# The gap between filled and empty levels and maximum atomic spin moment of point defects in crystals that contain oxygen

We have now completed HSE06 calculations in VASP for 10 point defects in crystals that contain oxygen, and the table below gives the resulting gap between filled and empty levels and maximum atomic spin moment for each of them. The geometries entering these calculations come from an earlier relaxation with r2SCAN.

\begin{tabular}{lrrrr}
\hline
crystal & crystal structure & defect & gap between filled and empty levels (eV) & max. spin moment of an atom (μB) \\
\hline
WO3 & ReO3 type & O vacancy, cell of 31 atoms & 0.00 & 0.01 \\
SrWO4 & I4\_1/a & K-doped, cell of 24 atoms & 0.00 & 0.10 \\
HfSiO4 & I4\_1/amd & 16.7\% Na & 0.00 & 0.44 \\
YAl3B4O12 & R32 & Zn-doped, cell of 40 atoms & 0.36 & 0.21 \\
B6O & R-3m & 25\% N & 0.73 & 0.42 \\
TiSi2GeO8 & Immm & P-doped, cell of 36 atoms & 1.06 & 0.39 \\
MgSiO3 & Cmcm & 8.33\% Bi & 1.16 & 0.24 \\
MgMoO4 & P2/c & 6.25\% P & 1.61 & 0.81 \\
LaAlO3 & R-3c & 25\% Ru & 1.87 & 0.82 \\
TiGeO4 & Cmmm & 25\% N & 2.14 & 0.61 \\
\hline
\end{tabular}

Among these crystals, LaAlO3 with 25% Ru has the largest maximum atomic spin moment, at 0.82 μB, while the O vacancy in WO3 has the smallest, at 0.01 μB. Looking across the table, the maximum atomic spin moment and the gap between filled and empty levels mostly move together, so that a larger maximum atomic spin moment usually comes with a larger gap between filled and empty levels. This tendency does not hold everywhere. HfSiO4 with 16.7% Na has a larger maximum atomic spin moment than MgSiO3 with 8.33% Bi (0.44 μB against 0.24 μB), yet its gap between filled and empty levels of 0.00 eV is smaller than the 1.16 eV of MgSiO3 with 8.33% Bi.